# Comparison of crystals of space group Pm-3m by Poisson's ratio, elastic constant C11, transverse speed of sound and longitudinal speed of sound

For 15 crystals of space group Pm-3m, the Poisson's ratio, elastic constant C11, transverse speed of sound and longitudinal speed of sound given below were calculated with PET-MAD-S 1.6 in UPET 0.3.1.

```
crystal,Poisson's ratio,C11 (GPa),transverse speed of sound (km/s),longitudinal speed of sound (km/s)
La3ScC,0.280,77.2,1.9,3.5
Sb,0.290,128.4,1.9,3.6
SnPb3SeS3,0.289,126.1,1.9,3.6
La3TlC,0.226,125.7,2.4,4.0
Sr3BiN,0.182,94.0,2.5,4.1
Ca3PI3,0.227,77.6,2.4,4.1
La3AlP,0.262,130.1,2.4,4.2
Mg3BiH3,0.273,80.6,2.6,4.7
Ca3SbCl3,0.217,79.9,2.9,4.9
Sc3PbC,0.197,195.4,3.3,5.4
Ca3TeC,0.187,112.0,3.5,5.6
Hf4BC3,0.186,441.9,3.6,5.8
V4N,0.478,240.5,1.2,6.0
Mg3GaC,0.276,133.5,3.5,6.3
Zr4CN3,0.212,484.1,4.6,7.6
```

Among these crystals, the longitudinal speed of sound is highest for Zr4CN3 (7.6 km/s) and lowest for La3ScC (3.5 km/s). Crystals with a higher longitudinal speed of sound tend to have a higher transverse speed of sound as well. One departure from this trend concerns V4N and Sr3BiN. Although the longitudinal speed of sound of V4N is higher (6.0 km/s versus 4.1 km/s), its transverse speed of sound is lower (1.2 km/s versus 2.5 km/s). Averaged over the 3 crystals that contain nitrogen, the longitudinal speed of sound is 5.9 km/s, against 4.6 km/s for the rest.